### Minimum direct gaps across crystals that contain gallium

We calculated minimum direct gaps for 11 crystals that contain gallium with PBE+D2, using Quantum ESPRESSO. The table gives the results. All structures had been relaxed with PBE before these calculations. The mean atomic mass column follows directly from each formula and was not calculated.

| crystal | structure | minimum direct gap (eV) | mean atomic mass (u) |
|---|---|---|---|
| Y4AlGa3N8 | P-4 | 1.98 | 44 |
| Al2GaInN4 | P-42m | 1.80 | 37 |
| Sc3GaO6 | R3 | 4.36 | 30 |
| GaInB2N4 | P-42m | 1.80 | 33 |
| AlGaCu2O4 | P2/m | 1.30 | 36 |
| AlGa3In4N8 | P-4 | 0.52 | 50 |
| YGa2N3 | P-3m1 | 1.39 | 45 |
| GaCuAsCl | I2_12_12_1 | 0.32 | 61 |
| AlGaIn2O6 | R3 | 2.08 | 42 |
| AlGaIn2S6 | R3 | 0.92 | 52 |
| Sc2GaInN4 | P-42m | 1.84 | 41 |

A larger minimum direct gap generally goes with a lower mean atomic mass in this set. Y4AlGa3N8 departs from this. Its minimum direct gap is larger than that of AlGaCu2O4 (1.98 eV against 1.30 eV), yet its mean atomic mass is higher (44 u against 36 u).

The tendency also fails for AlGaIn2O6 and GaInB2N4. With minimum direct gap values of 2.08 eV and 1.80 eV, AlGaIn2O6 has the larger minimum direct gap, yet its mean atomic mass, 42 u, is higher than that of GaInB2N4, 33 u. Sc3GaO6 has the largest minimum direct gap in the table, 4.36 eV. The smallest minimum direct gap, 0.32 eV, belongs to GaCuAsCl. Averaged over the 3 crystals that contain oxygen, the minimum direct gap is 2.58 eV. For the rest it is 1.32 eV.